Calculated maximum gap near the Fermi level and maximum atomic spin moment for point defects in crystals that contain selenium

The table lists 7 point defects in crystals that contain selenium with their maximum gap near the Fermi level and maximum atomic spin moment. We calculated these values with r2SCAN, using GPAW. We used structures relaxed previously with PBE.

\begin{tabular}{lrrrr}
\hline
crystal & crystal structure & defect & max. gap near the Fermi level (eV) & max. spin moment of an atom (μB) \\
\hline
ZrCrAgSe4 & P2/m & Co-doped, cell of 28 atoms & 0.4 & 2.91 \\
Li2Se & Immm & F interstitial, +0.5\% biaxial strain in the (110) plane, cell of 25 atoms & 2.6 & 0.31 \\
Li4SeS & R-3m & P-doped, cell of 24 atoms & 2.5 & 0.25 \\
Al2SeS & – & Sb-doped, sheet, cell of 36 atoms & 1.4 & 0.23 \\
Ga2CdSe4 & I-4 & Bi-doped, cell of 35 atoms & 1.5 & 0.21 \\
GaInSe2 & – & Pb-doped, sheet, cell of 36 atoms & 1.1 & 0.17 \\
In2CdSe4 & P-42m & In vacancy, cell of 27 atoms & 1.1 & 0.09 \\
\hline
\end{tabular}

The table gives no clear link between the maximum gap near the Fermi level and the maximum atomic spin moment. Among these crystals, the maximum gap near the Fermi level is largest for the F interstitial in Li2Se (2.6 eV). It is smallest for Co-doped ZrCrAgSe4 (0.4 eV).